### Maximum zone-centre phonon frequency without LO shift and mean nearest-neighbour distance across crystals of two elements

The table lists the maximum zone-centre phonon frequency without LO shift and mean nearest-neighbour distance of 10 crystals of two elements, calculated with PET-OMat-S in UPET. The mean atomic mass does not come from the calculations. It follows from the formula.

<table>
<tr><th>crystal</th><th>max. phonon at Γ, no LO shift (cm⁻¹)</th><th>mean atomic mass (u)</th><th>mean nearest-neighbour distance (Å)</th></tr>
<tr><td>TmSb (rock salt)</td><td>130.3</td><td>145.34</td><td>3.0683</td></tr>
<tr><td>Zn2Pt (antifluorite)</td><td>157.8</td><td>108.61</td><td>2.5894</td></tr>
<tr><td>CuAu (P4/mmm)</td><td>187.7</td><td>130.26</td><td>2.7082</td></tr>
<tr><td>CoRu (Cm)</td><td>252.7</td><td>80.00</td><td>2.5267</td></tr>
<tr><td>Cu5Ru (R-3m)</td><td>261.8</td><td>69.80</td><td>2.3936</td></tr>
<tr><td>Ge7Sn (P3m1)</td><td>266.2</td><td>78.39</td><td>2.5203</td></tr>
<tr><td>Hf2V (P-3m1)</td><td>294.1</td><td>135.97</td><td>2.8221</td></tr>
<tr><td>Mn3Co5 (Im-3m)</td><td>299.6</td><td>57.43</td><td>2.4712</td></tr>
<tr><td>Si7Ge5 (P3m1)</td><td>476.6</td><td>46.65</td><td>2.4024</td></tr>
<tr><td>MoN2 (P6_3/mmc)</td><td>1063.0</td><td>41.32</td><td>1.6230</td></tr>
</table>

The mean nearest-neighbour distance peaks at 3.0683 Å for TmSb and bottoms out at 1.6230 Å for MoN2. Crystals with a larger mean nearest-neighbour distance mostly have a higher mean atomic mass as well. Mn3Co5 and Cu5Ru go against this tendency: Mn3Co5 has the larger mean nearest-neighbour distance (2.4712 Å against 2.3936 Å), yet its mean atomic mass is lower (57.43 u against 69.80 u).